**Calculated ionisation energy, electron affinity and band gap for films with (110) faces**

For 7 films with (110) faces, ionisation energy, electron affinity and band gap were calculated with PBE in Quantum ESPRESSO, and the table gives the results.

| crystal | crystal structure | film | ionisation energy (eV) | electron affinity (eV) | band gap (eV) |
|---|---|---|---|---|---|
| Ba2AgSb(110) | Heusler | 8.9 Å | 2.936 | 2.77 | 0.17 |
| GaSb(110) | zinc blende | 13.2 Å | 4.481 | 4.08 | 0.40 |
| Sn(110) | diamond | 7.0 Å, H-capped | 4.703 | 4.01 | 0.69 |
| Ba2CaMoO6(110) | Fm-3m | 12.0 Å | 4.930 | 2.85 | 2.08 |
| CdTe(110) | – | 9 Å, Te at the surface | 5.177 | 3.83 | 1.35 |
| AlN(110) | zinc blende | 15.6 Å | 5.649 | 2.93 | 2.72 |
| SnO2(110) | – | 7 Å, Sn at the surface | 6.758 | 5.28 | 1.48 |

At the ends of the band gap range stand Ba2AgSb(110), with 0.17 eV, and AlN(110), with 2.72 eV. Ionisation energy and band gap tend to rise together in this table. An exception is CdTe(110). Its ionisation energy, 5.177 eV, is higher than that of Ba2CaMoO6(110), 4.930 eV, but its band gap, 1.35 eV, is smaller than the 2.08 eV of Ba2CaMoO6(110).